Lattice parameter b, volume per atom and lattice parameter c for a set of crystals of space group Pmc2_1 that contain boron

The values of lattice parameter b, volume per atom and lattice parameter c below were calculated, not measured. They cover 8 crystals of space group Pmc2_1 that contain boron and were obtained with PBEsol in GPAW 26.7.0.

| crystal | b (Å) | volume per atom (Å³) | c (Å) |
|---|---|---|---|
| FeCoB2 | 3.9183 | 7.7 | 5.216 |
| FeNiB2 | 3.9077 | 7.7 | 5.197 |
| MnFeB2 | 4.0342 | 8.0 | 5.371 |
| CrFeB2 | 4.0781 | 8.1 | 5.436 |
| FeMoB2 | 4.3265 | 9.1 | 5.669 |
| HfTiBC | 4.8311 | 10.9 | 6.127 |
| HfTiB2 | 4.7394 | 11.6 | 6.285 |
| AlBP2 | 6.2406 | 15.7 | 5.824 |

On the whole, the volume per atom follows the lattice parameter b upward. HfTiBC and HfTiB2 go against the tendency. The lattice parameter b is larger for HfTiBC, at 4.8311 Å against 4.7394 Å. Its volume per atom is still smaller, at 10.9 Å³ against 11.6 Å³. Averaged over the 5 crystals that contain iron, the volume per atom is 8.1 Å³. The remaining crystals give 12.7 Å³.